The table below lists the density of states near the Fermi level and change in volume per atom of 15 point defects in crystals that contain carbon, calculated with r2SCAN in the unnamed code.

| crystal | crystal structure | defect | DOS within 0.4 eV of the Fermi level (states/eV per atom) | change in volume (%) |
|---|---|---|---|---|
| Si6GeC5 | Cm | 5.56% Ga | 0.05 | 0.3 |
| Zr2Ta5C7 | C2/m | Hf-doped, cell of 28 atoms | 0.27 | 0.8 |
| Si3Ge4Sn2C | Imm2 | 12.5% Bi | 0.11 | 4.1 |
| Si5C | C2/m | P-doped, cell of 36 atoms | 0.09 | 2.9 |
| TaNb2C3 | Immm | Pb-doped, +2% biaxial strain in the (001) plane, cell of 30 atoms | 0.30 | 1.2 |
| Ti4TaAl2C3 | R3m | Cl-doped, cell of 40 atoms | 0.36 | 1.2 |
| Si5Ge5SnC | Pm | In-doped, cell of 24 atoms | 0.12 | 2.3 |
| Nb2CN | P-6m2 | B-doped, cell of 48 atoms | 0.50 | 0.5 |
| Si5Ge3SnC3 | Cm | P-doped, cell of 24 atoms | 0.14 | -1.4 |
| TiTa3C3 | R3m | Zr-doped, cell of 28 atoms | 0.37 | 1.2 |
| Ta3SiC2 | P6_3/mmc | 25% B | 0.36 | 1.4 |
| NbSi3C4 | P3m1 | B-doped, cell of 32 atoms | 0.27 | 0.6 |
| Nb2AlC | P6_3/mmc | 25% Sn | 0.40 | 2.4 |
| SiGe6C | P3m1 | Ga-doped, cell of 32 atoms | 0.10 | -0.3 |
| MoSi7C8 | R3m | 4.17% N | 0.15 | -0.5 |

The change in volume per atom ranges from -1.4 % for P-doped Si5Ge3SnC3 to 4.1 % for Si3Ge4Sn2C with 12.5% Bi. Within this table, the density of states near the Fermi level and the change in volume per atom show no clear relation to each other.